The numbers below are calculated, not measured: effective hole mass and minimum direct gap for 11 crystals that contain nitrogen, obtained with PBE in VASP. The crystal structures were relaxed beforehand with PBEsol, not with the method used for these values. The mean atomic mass is listed for reference. It is fixed by the composition, not computed.

| crystal | hole mass (mₑ) | minimum direct gap (eV) | mean atomic mass (u) |
|---|---|---|---|
| InBN2 (Cm) | 0.38 | 0.886 | 38.41 |
| AlB3P2N2 (P3m1) | 0.39 | 0.964 | 18.67 |
| ScInN2 (P-3m1) | 0.41 | 1.155 | 46.95 |
| YSc2In2N5 (R3m) | 0.42 | 1.151 | 47.85 |
| YSc2Al2N5 (R-3m) | 0.45 | 1.411 | 30.28 |
| Sc4InN5 (C2/m) | 0.52 | 1.352 | 36.47 |
| Sc5InN6 (C2/m) | 0.52 | 0.958 | 35.30 |
| Al2GaBN4 (I-42m) | 0.61 | 3.105 | 23.82 |
| YAl2N3 (Cmc2_1) | 1.28 | 2.463 | 30.82 |
| ZrHf2Si3N8 (P1) | 1.60 | 2.691 | 46.04 |
| Hf3Si3N8 (P-6) | 3.82 | 2.350 | 52.27 |

Of all the entries, InBN2 has the smallest minimum direct gap (0.886 eV), while Al2GaBN4 has the largest (3.105 eV). Minimum direct gap and effective hole mass broadly move in the same direction in this set: a larger minimum direct gap tends to come with a larger effective hole mass. ScInN2 and Sc5InN6 go against the trend. The minimum direct gap is larger for ScInN2 (1.155 eV versus 0.958 eV), but the effective hole mass of ScInN2 (0.41 mₑ) is smaller than that of Sc5InN6 (0.52 mₑ). We see the same kind of exception with Al2GaBN4 and Hf3Si3N8. Although the minimum direct gap of Al2GaBN4 is larger (3.105 eV against 2.350 eV), its effective hole mass is smaller: 0.61 mₑ for Al2GaBN4 versus 3.82 mₑ for Hf3Si3N8. Averaged over the 5 crystals that contain indium, the minimum direct gap comes to 1.100 eV, compared with 2.164 eV for the remaining ones.